Point defects in crystals that contain iron: density of states near the Fermi level, change in volume per atom, maximum atomic spin moment and distance to the site's neighbours

Using the unnamed code at the PBEsol level, the density of states near the Fermi level, change in volume per atom, maximum atomic spin moment and distance to the site's neighbours were obtained for 14 point defects in crystals that contain iron. They are listed below.

```
crystal     crystal structure                      defect  DOS within 0.4 eV of the Fermi level (states/eV per atom)  change in volume (%)  max. spin moment of an atom (μB)  mean distance to neighbours (Å)
Ti2MnFeO6                  R3  Sn-doped, cell of 40 atoms                                                       0.42                  1.85                             3.828                            2.078
MnAl2FeRh4             P4/mmm  Ag-doped, cell of 32 atoms                                                       0.51                  0.79                             3.639                            2.625
Fe3O4                   Fd-3m  Al-doped, cell of 28 atoms                                                       0.65                 -0.46                             3.500                            1.923
FeNi4Pd2Pt               P4mm  Al-doped, cell of 32 atoms                                                       1.11                 -0.68                             2.961                            2.594
FeNi3              Cu3Au type                    11.1% Ti                                                       0.86                  0.82                             2.901                            2.500
FeCo2Ge               Heusler                      25% Ni                                                       0.86                 -0.99                             2.782                            2.456
AlFeCo2               Heusler  Ir-doped, cell of 32 atoms                                                       0.47                  1.50                             2.765                            2.505
Fe7Co4Ni3              P4/mmm                    7.14% Zn                                                       0.98                  0.30                             2.748                            2.604
Fe2SeO                   Cmmm  As-doped, cell of 32 atoms                                                       0.90                  2.95                             2.605                            2.216
FeNi                       C2                    8.33% Co                                                       1.02                 -0.30                             2.584                            2.471
MnFe2Si               Heusler  Co-doped, cell of 32 atoms                                                       0.80                  0.11                             2.477                            2.388
FeCoNi                   I4mm  Al-doped, cell of 27 atoms                                                       1.05                  0.47                             2.440                            2.503
Fe8Co5Ni3                Cmmm  Ga-doped, cell of 32 atoms                                                       1.10                 -1.02                             2.434                            2.516
FeCo3                   P-6m2  Ga-doped, cell of 36 atoms                                                       1.16                  0.58                             2.200                            2.493
```

There is a general tendency for the maximum atomic spin moment to decrease as the density of states near the Fermi level increases. Al-doped FeNi4Pd2Pt and Co-doped MnFe2Si go against this: Al-doped FeNi4Pd2Pt has the higher density of states near the Fermi level (1.11 states/eV per atom against 0.80 states/eV per atom), yet its maximum atomic spin moment is larger (2.961 μB against 2.477 μB). The 3 crystals that contain manganese have a mean density of states near the Fermi level of 0.58 states/eV per atom. The others average 0.92 states/eV per atom. At 1.16 states/eV per atom, the density of states near the Fermi level of Ga-doped FeCo3 is the highest in the table. That of Sn-doped Ti2MnFeO6, 0.42 states/eV per atom, is the lowest.